Using UPET with PET-OMAD-S, I obtained the mean nearest-neighbour distance, longitudinal speed of sound and shear modulus of 11 crystals that contain tin, listed in the table below. The mean atomic mass in the table is not a result of the calculations but follows directly from the chemical formula. Whether all of these crystals can be prepared is not something these calculations show. Several exist only as hypothetical structures.

<table>
<tr><th>crystal</th><th>structure</th><th>mean nearest-neighbour distance (Å)</th><th>mean atomic mass (u)</th><th>longitudinal speed of sound (km/s)</th><th>shear modulus (GPa)</th></tr>
<tr><td>Ba2SnS3</td><td>P-3m1</td><td>3.057</td><td>82</td><td>4.20</td><td>24.0</td></tr>
<tr><td>LiMgSn</td><td>P6_3/mmc</td><td>2.923</td><td>50</td><td>3.88</td><td>16.4</td></tr>
<tr><td>InAg3Au3Sn</td><td>P3m1</td><td>2.906</td><td>144</td><td>3.14</td><td>19.0</td></tr>
<tr><td>Ag3AuSn4</td><td>P2/m</td><td>2.800</td><td>124</td><td>3.19</td><td>17.5</td></tr>
<tr><td>AuPdSn</td><td>I4/mmm</td><td>2.742</td><td>141</td><td>3.54</td><td>30.1</td></tr>
<tr><td>CdAg2SnTe3S</td><td>Cc</td><td>2.597</td><td>108</td><td>3.20</td><td>13.2</td></tr>
<tr><td>Ge5Sn3</td><td>P-43m</td><td>2.551</td><td>90</td><td>3.94</td><td>25.3</td></tr>
<tr><td>Si3Ge9Sn4</td><td>P3m1</td><td>2.484</td><td>76</td><td>4.43</td><td>30.6</td></tr>
<tr><td>Ge4SnC</td><td>I-4m2</td><td>2.307</td><td>70</td><td>4.59</td><td>31.5</td></tr>
<tr><td>Cd3Sn3B2C2</td><td>P-6m2</td><td>2.299</td><td>74</td><td>4.29</td><td>31.9</td></tr>
<tr><td>CaGaSnH</td><td>P3m1</td><td>2.146</td><td>57</td><td>4.03</td><td>25.6</td></tr>
</table>

I obtain the highest shear modulus for Cd3Sn3B2C2, with 31.9 GPa, and the lowest for CdAg2SnTe3S, with 13.2 GPa. There is a general tendency for the longitudinal speed of sound to be higher when the shear modulus is higher. The tendency does not hold for AuPdSn and Ba2SnS3. The shear modulus of AuPdSn is higher (30.1 GPa, against 24.0 GPa for Ba2SnS3). Its longitudinal speed of sound is lower (3.54 km/s, against 4.20 km/s). The 3 crystals that contain silver have a mean shear modulus of 16.6 GPa, compared with 26.9 GPa for the others. For AuPdSn and Si3Ge9Sn4 I obtain nearly equal shear moduli (30.1 GPa and 30.6 GPa) but distinctly different longitudinal speeds of sound, namely 3.54 km/s and 4.43 km/s.